### Crystals that contain zinc: bulk modulus, volume per atom and band gap

For 9 crystals that contain zinc we calculated the bulk modulus, volume per atom and band gap with PBE, using CP2K 2026.2, and the results are collected in the following table. One should expect the band gaps obtained with PBE to fall below the measured values in most cases. Since PBE usually overestimates volumes a little, the densities obtained from it are usually slightly lower than measured.

\begin{tabular}{lrrrr}
\hline
crystal & structure & bulk modulus (GPa) & volume per atom (Å³) & band gap (eV) \\
\hline
ZnIn2Se4 & I-4 & 29.94 & 28.541 & 0.933 \\
ZnHg2SeS2 & P3m1 & 51.25 & 25.988 & 0.000 \\
ZnCd2SeS2 & P3m1 & 52.67 & 25.520 & 0.556 \\
CdZnS2 & P3m1 & 58.81 & 23.282 & 1.244 \\
Zn2Ge2AsP3 & C2 & 68.97 & 21.438 & 0.784 \\
ZnS & rock salt & 86.79 & 16.747 & 0.000 \\
ZnAl4Pd & I422 & 96.19 & 16.331 & 0.000 \\
ZnSiN2 & P-6m2 & 178.89 & 10.427 & 0.000 \\
ZnSiO3 & Pnma & 238.59 & 8.607 & 3.366 \\
\hline
\end{tabular}

The highest bulk modulus belongs to ZnSiO3 (238.59 GPa). The lowest bulk modulus belongs to ZnIn2Se4 (29.94 GPa). Ranking the crystals by volume per atom gives the list by bulk modulus turned upside down, from start to end.